The table covers 11 bromine-doped crystals. Its columns give the distance to the site's neighbours and substitution energy. Every value comes from a calculation with PET-MAD-S 1.6 in UPET.

```
crystal	crystal structure	defect	mean distance to neighbours (Å)	substitution energy (eV)
HfC	rock salt	Br-doped, cell of 32 atoms	2.557	2.205
ZnS	R3m	Br-doped, cell of 30 atoms	2.645	1.115
MoTeS	–	Br-doped, sheet, cell of 36 atoms	2.694	0.743
ZnSnP2	I-42d	Br-doped, cell of 32 atoms	2.811	0.844
Mg3Cu2As2Te	P4/mmm	Br-doped, cell of 32 atoms	2.848	-0.403
Mg2Hg2SeS3	Fmm2	Br-doped, cell of 32 atoms	2.876	-0.191
HfSiTe	–	Br-doped, sheet, cell of 24 atoms	2.877	-0.599
Hf5Te4	I4/m	Br-doped, cell of 27 atoms	2.889	0.832
Zr3HfSe8	–	Br-doped, sheet, cell of 36 atoms	2.924	-0.206
HgS	zinc blende	Br-doped, cell of 32 atoms	2.987	-0.701
SnS	Pnma	Br-doped, cell of 32 atoms	3.015	0.060
```

The substitution energy is highest for Br-doped HfC and lowest for Br-doped HgS. The values are 2.205 eV and -0.701 eV. In most pairs of crystals, the one with the larger distance to the site's neighbours has the lower substitution energy. Br-doped SnS is an exception. Its distance to the site's neighbours is larger than that of Br-doped HfSiTe, 3.015 Å against 2.877 Å. Yet its substitution energy is higher, 0.060 eV against -0.599 eV. Br-doped HfSiTe and Br-doped Hf5Te4 have nearly the same distance to the site's neighbours, 2.877 Å and 2.889 Å. Their substitution energy differs clearly, -0.599 eV against 0.832 eV. Defect energies refer to exchange of atoms with the pure elements. The defects are neutral.